Data on Young's modulus and band gap for crystals that contain silicon

For 6 crystals that contain silicon, the Young's modulus and band gap were calculated with BLYP using SIESTA 5.4.2 and are given below.

| crystal | structure | Young's modulus (GPa) | band gap (eV) |
|---|---|---|---|
| CsRbSiF6 | F-43m | 17.09 | 6.96 |
| TiSiO4 | F-43m | 70.12 | 3.93 |
| NiSi | P2_13 | 71.11 | 0.00 |
| NiSi | NiAs type | 125.09 | 0.00 |
| Si3N4 | P6_3/m | 311.30 | 4.17 |
| Si3N4 | I-43d | 376.55 | 4.05 |

- The Young's modulus spans from 17.09 GPa for CsRbSiF6 to 376.55 GPa for Si3N4 (I-43d).
- The data give no clear link between the Young's modulus and the band gap.
- Although TiSiO4 and NiSi (P2_13) share almost the same Young's modulus (70.12 GPa, 71.11 GPa), their band gaps differ clearly, at 3.93 eV and 0.00 eV.